For this exercise we calculated the densities of states near the Fermi level of 13 crystals of three elements with PBE, using CP2K 2026.2, and collected the results in the table. The mean atomic mass is included for comparison. It is taken from the formula and does not depend on the calculations.

```
crystal	structure	DOS within 0.2 eV of the Fermi level (states/eV per atom)	mean atomic mass (u)
ZrHfSi2	Cmmm	0.464	81.5
Zr2Hf3N5	C2/m	0.325	78.8
BaHf3O6	P4/mmm	0.516	76.9
Zn3Ni3Sn2	Pmm2	0.453	76.2
RuMoP	P-62m	0.950	76.0
SiGe2Sn	R-3m	0.187	73.0
Zn2PI	Cm	0.090	72.2
Cs2AgF4	I4/mmm	0.473	64.2
TiV4Mo	F-43m	1.405	57.9
ZnNi3Si	Pm-3m	0.620	53.9
AlSbP2	P-4m2	0.342	52.7
VNiF	R3m	0.972	42.9
CuBC	P-6m2	0.131	28.8
```

The mean atomic mass does not follow the density of states near the Fermi level in any recognisable way in this set. The density of states near the Fermi level is highest for TiV4Mo, at 1.405 states/eV per atom, and lowest for Zn2PI, at 0.090 states/eV per atom.